Computed values of band gap and electron affinity for films that contain tin

The table below lists the band gap and electron affinity of 9 films that contain tin, all of which were calculated with PBEsol in GPAW 26.7.0. For the structures, I used geometries that had been relaxed earlier with PBE.

| crystal | crystal structure | film | band gap (eV) | electron affinity (eV) |
|---|---|---|---|---|
| SnF2(001) | P4_12_12 | 10.6 Å | 3.17 | 2.47 |
| Si3Sn(11-20) | R3m | 4.1 Å, H-capped | 2.04 | 2.95 |
| Si5Sn(11-20) | P3m1 | 4.0 Å, H-capped | 1.98 | 3.10 |
| GeSn(110) | zinc blende | 4.4 Å, H-capped | 1.39 | 3.54 |
| Li2SnN2(10-11) | P-3m1 | 10.1 Å | 1.26 | 2.68 |
| SnPbTeSe(11-20) | R3m | 6.7 Å | 0.54 | 3.89 |
| SiSnC2(11-20) | P6_3mc | 8.4 Å | 0.36 | 4.40 |
| GeSn2C(11-20) | R3m | 6.0 Å | 0.17 | 4.17 |
| SiSn(0001) | P-6m2 | 14.1 Å, H-capped | 0.16 | 4.23 |

In most cases, the crystals with a larger electron affinity are the ones whose band gap is smaller, so the two properties tend to change in opposite directions. One exception can be seen when comparing Si5Sn(11-20) with Li2SnN2(10-11). Although Si5Sn(11-20) has the larger electron affinity (3.10 eV against 2.68 eV), its band gap of 1.98 eV is larger than that of Li2SnN2(10-11), which is 1.26 eV.